This table lists the density, formation energy and volume per atom of 7 crystals that contain titanium, calculated with r2SCAN+D3(BJ) in VASP. The mean atomic mass is not a calculated result. It follows directly from the chemical formula.

```
crystal,structure,density (g/cm³),formation energy (eV/atom),volume per atom (Å³),mean atomic mass (u)
TiW2MoSe8,Pmm2,7.610,-0.7522,20.790,95
Hf2TiSe5S,P3m1,6.511,-1.5212,23.570,92
HfTiSe3S,C2/m,5.997,-1.5067,22.859,83
TiBr4,C2/c,4.173,-1.5628,29.250,73
TiSn3Se4S4,P-3m1,4.955,-0.7108,23.687,71
TiNbReWS8,Pmm2,5.787,-1.0111,18.349,64
TiCl4,C2/c,2.589,-1.8557,24.333,38
```

Within the table, the volume per atom is largest for TiBr4, at 29.250 Å³, and smallest for TiNbReWS8, at 18.349 Å³. The density and the volume per atom broadly move in opposite directions: where the density is higher, the volume per atom is usually smaller.

Hf2TiSe5S and TiNbReWS8 run against the tendency: with a density of 6.511 g/cm³ against 5.787 g/cm³, Hf2TiSe5S has the higher density, whereas its volume per atom, 23.570 Å³ against 18.349 Å³, is larger. The mean atomic mass of Hf2TiSe5S is 92 u, compared with 64 u for TiNbReWS8. This difference outweighs the larger volume per atom of Hf2TiSe5S, which is why Hf2TiSe5S is the denser crystal.